# Formation energy and mean nearest-neighbour distance for a set of crystals that contain gallium

Here we present formation energy and mean nearest-neighbour distance for 13 crystals that contain gallium, all calculated with optB86b-vdW in VASP 6.6.1.

| crystal | formation energy (eV/atom) | mean nearest-neighbour distance (Å) |
|---|---|---|
| Li2GaIr (F-43m) | -0.4079 | 2.5840 |
| Al2GaAg3S6 (P31m) | -0.7209 | 2.4157 |
| AlGa3P4 (P3m1) | -0.4639 | 2.3686 |
| Al2Ga2Sb2PN (P2) | -0.1720 | 2.2230 |
| AlGaCu (half-Heusler) | -0.1409 | 2.4910 |
| Y2Sc5GaN8 (C222) | -1.7702 | 2.2506 |
| GaInTeSe (P-3m1) | -0.3456 | 2.6461 |
| GaTlTeSe (P-3m1) | -0.1929 | 2.6727 |
| GaIn2AsN2 (P3m1) | -0.0704 | 2.1440 |
| GaHgTe2 (I4/mcm) | -0.1091 | 2.8687 |
| AlGaSbAs (R3m) | -0.2117 | 2.5318 |
| SrGa2Ir3 (P6/mmm) | -0.4856 | 2.6602 |
| Ti2GaC (R-3m) | -0.8066 | 2.2831 |

At the two ends of the formation energy range sit GaIn2AsN2, with -0.0704 eV/atom, and Y2Sc5GaN8, with -1.7702 eV/atom. The mean nearest-neighbour distance does not follow the formation energy in any obvious way here.

These results do not tell us if every crystal listed can be made. Some exist only on paper.